Effective electron mass, band gap and volume per atom of crystals that contain cadmium

This table holds effective electron mass, band gap and volume per atom for 10 crystals that contain cadmium, each obtained from PBEsol calculations run in VASP.

| crystal | electron mass (mₑ) | band gap (eV) | volume per atom (Å³) |
|---|---|---|---|
| MgCd3HgS5 (R3m) | 0.103 | 0.7 | 24.515 |
| Sc2Cd3SnO8 (Cm) | 0.296 | 1.0 | 13.833 |
| Mg3Zn4CdO8 (Pm) | 0.198 | 0.9 | 12.365 |
| MgCdSn2O6 (Pmn2_1) | 0.211 | 1.6 | 11.622 |
| Zn2Be3Cd2Te7 (R3m) | 0.131 | 1.3 | 27.059 |
| ZnCdGeO4 (Pmc2_1) | 0.171 | 1.0 | 10.656 |
| Be2Cd3Te5 (R3m) | 0.111 | 1.1 | 29.216 |
| MgZnCd2TeS3 (P1) | 0.146 | 1.3 | 24.819 |
| GaInCdTe4 (P222) | 0.104 | 0.6 | 33.134 |
| BeCd2HgS4 (Pmm2) | 0.142 | 0.9 | 21.770 |

Crystals with a larger volume per atom mostly have a smaller effective electron mass. Counterexample: Sc2Cd3SnO8, volume per atom 13.833 Å³, effective electron mass 0.296 mₑ, against ZnCdGeO4, volume per atom 10.656 Å³, effective electron mass 0.171 mₑ. The volume per atom is larger for Sc2Cd3SnO8, the effective electron mass larger. Averaged over the 4 crystals that contain oxygen, the volume per atom is 12.119 Å³. The remaining entries average 26.752 Å³.